The table lists the net spin moment per atom, formation energy and density of 11 crystals of space group P2/m, calculated with PBEsol in the unnamed code.

\begin{tabular}{lrrr}
\hline
crystal & net moment per atom (μB) & formation energy (eV/atom) & density (g/cm³) \\
\hline
Fe3Ag4Pd3Pt2 & 1.0 & 0.08 & 12.3 \\
Fe3Cu4Pd3Pt2 & 0.9 & -0.04 & 12.0 \\
Co3Ni4Pt & 1.0 & -0.03 & 11.4 \\
Co8PdRu & 1.4 & 0.10 & 10.0 \\
MnFe4Pd5 & 1.7 & -0.02 & 10.0 \\
Co3Ni4Cu & 0.9 & 0.04 & 9.4 \\
HfVW2O8 & 0.4 & -2.36 & 8.9 \\
MnFe5 & 1.9 & 0.03 & 8.6 \\
VCuI2F & 0.0 & -0.76 & 5.7 \\
VCuBr2F & 0.0 & -0.93 & 5.1 \\
VCuCl2F & 0.0 & -1.07 & 4.0 \\
\hline
\end{tabular}

Averaged over the 4 crystals that contain vanadium, the net spin moment per atom is 0.1 μB. Over the remaining crystals it is 1.3 μB. The formation energy and the net spin moment per atom tend to rise together. Where the formation energy is higher, the net spin moment per atom is mostly larger.

Compare Fe3Ag4Pd3Pt2 and MnFe4Pd5. The formation energy is 0.08 eV/atom for Fe3Ag4Pd3Pt2 and -0.02 eV/atom for MnFe4Pd5, and the net spin moment per atom is 1.0 μB for Fe3Ag4Pd3Pt2 and 1.7 μB for MnFe4Pd5. The crystal with the higher formation energy thus has the smaller net spin moment per atom, against the tendency. Co8PdRu also runs against the tendency. Its formation energy is higher than that of MnFe5 (0.10 eV/atom against 0.03 eV/atom), yet its net spin moment per atom is smaller than that of MnFe5 (1.4 μB against 1.9 μB).